The table below lists the mean nearest-neighbour distances of 9 crystals of space group Pmmm that contain platinum, as calculated with PET-OMat-S in UPET. While the other values are calculated, the mean atomic mass is simply obtained from the chemical formula.

\begin{tabular}{lrr}
\hline
crystal & mean atomic mass (u) & mean nearest-neighbour distance (Å) \\
\hline
Al4NiPtIrRu & 82 & 2.5633 \\
Mn2FePt & 90 & 2.3909 \\
MnFeCoPt & 91 & 2.5171 \\
Fe3Ni3Pt2 & 92 & 2.5931 \\
Fe3Co3Pt2 & 92 & 2.5750 \\
Ni3Pt & 93 & 2.5014 \\
Co2PdPt & 105 & 2.6437 \\
CrFePt2 & 125 & 2.6618 \\
FeCoPt2 & 126 & 2.6365 \\
\hline
\end{tabular}

For most pairs of crystals in the table, the one whose mean atomic mass is higher also has the larger mean nearest-neighbour distance. The comparison between Ni3Pt and Al4NiPtIrRu departs from this pattern, since Ni3Pt has the higher mean atomic mass, 93 u against 82 u, while its mean nearest-neighbour distance is smaller, 2.5014 Å against 2.5633 Å. Of the crystals in the table, CrFePt2 has the largest mean nearest-neighbour distance, at 2.6618 Å, and Mn2FePt the smallest mean nearest-neighbour distance, at 2.3909 Å.